# Degree of spin polarisation near the Fermi level, mean nearest-neighbour distance and density across crystals that contain manganese

For 10 crystals that contain manganese, the degree of spin polarisation near the Fermi level, mean nearest-neighbour distance and density were calculated with PBE. The calculations were run in Quantum ESPRESSO, and the results are collected in the table below.

| crystal | structure | degree of spin polarisation (%) | mean nearest-neighbour distance (Å) | density (g/cm³) |
|---|---|---|---|---|
| MnCdO2 | P4/mmm | 85.9 | 2.32 | 6.6 |
| MnCoSb | half-Heusler | 84.6 | 2.52 | 7.9 |
| MnPtSb | half-Heusler | 62.3 | 2.70 | 10.2 |
| MnCoNi3Pt3 | P4mm | 59.3 | 2.58 | 13.8 |
| Mn2CdNi | P4/mmm | 46.5 | 2.63 | 7.7 |
| VMnBi2 | P-3m1 | 45.4 | 2.86 | 9.4 |
| MnGaNiAg | P4mm | 31.0 | 2.58 | 8.5 |
| MnAuP | P-62m | 28.8 | 2.47 | 9.5 |
| MnSn2 | I4/mcm | 14.8 | 2.80 | 8.0 |
| MnFeCo2 | Immm | 8.6 | 2.45 | 8.2 |

The degree of spin polarisation near the Fermi level ranges from 8.6 % for MnFeCo2 to 85.9 % for MnCdO2. Knowing the density of a crystal in this table says little about its degree of spin polarisation near the Fermi level. The density hardly separates MnCoSb (7.9 g/cm³) from MnSn2 (8.0 g/cm³). The degree of spin polarisation near the Fermi level does, with 84.6 % against 14.8 %.